Crystals of space group Imm2 that contain antimony: maximum zone-centre phonon frequency without LO shift, bulk modulus and formation energy

This table covers 11 crystals of space group Imm2 that contain antimony. The columns give maximum zone-centre phonon frequency without LO shift, bulk modulus and formation energy, calculated with MACE-MPA-0 in MACE.

| crystal | max. phonon at Γ, no LO shift (cm⁻¹) | bulk modulus (GPa) | formation energy (eV/atom) |
|---|---|---|---|
| BaMnPbSb | 162.9 | 35.6 | -0.2763 |
| Ga5Sb4As | 222.4 | 49.1 | -0.1844 |
| Ga5Sb4P | 329.9 | 51.6 | -0.1898 |
| Al2GaSb2As | 315.8 | 54.1 | -0.2300 |
| AlGa2SbAs2 | 316.4 | 57.1 | -0.2929 |
| Ga3SbAsP | 321.3 | 60.5 | -0.2782 |
| AlIn2SbP2 | 362.7 | 62.2 | -0.2348 |
| Al3B2Sb4As | 411.1 | 65.0 | 0.1418 |
| Al3SbAs2 | 324.9 | 68.0 | -0.3590 |
| Al3SbAsP | 374.4 | 73.6 | -0.3843 |
| B3SbAsP | 529.1 | 155.4 | 0.0693 |

- No clear link between the maximum zone-centre phonon frequency without LO shift and the formation energy appears here.
- Series with one element moving down a group: B3SbAsP 0.0693 eV/atom, Al3SbAsP -0.3843 eV/atom, Ga3SbAsP -0.2782 eV/atom. The formation energy does not change in one direction throughout.
- The formation energy is highest for Al3B2Sb4As (0.1418 eV/atom) and lowest for Al3SbAsP (-0.3843 eV/atom).